# Mean nearest-neighbour distances of crystals of the CsCl type that contain aluminium

The table lists the mean nearest-neighbour distances of 6 crystals of the CsCl type that contain aluminium, calculated with MEAM in LAMMPS. The formula alone sets the mean atomic mass, so this column is not a calculated result.

| crystal | mean nearest-neighbour distance (Å) | mean atomic mass (u) |
|---|---|---|
| AlPt | 2.631 | 111.03 |
| AlNi | 2.492 | 42.84 |
| TiAl | 2.800 | 37.42 |
| MgAl | 2.956 | 25.64 |
| AlCo | 2.476 | 42.96 |
| AlFe | 2.528 | 41.41 |

MgAl has the largest mean nearest-neighbour distance in the table, at 2.956 Å, and AlCo the smallest, at 2.476 Å. Crystals with a higher mean atomic mass mostly have a smaller mean nearest-neighbour distance. Compare AlPt and AlNi. The mean atomic mass of AlPt is higher, 111.03 u against 42.84 u, yet its mean nearest-neighbour distance of 2.631 Å is larger than the 2.492 Å of AlNi.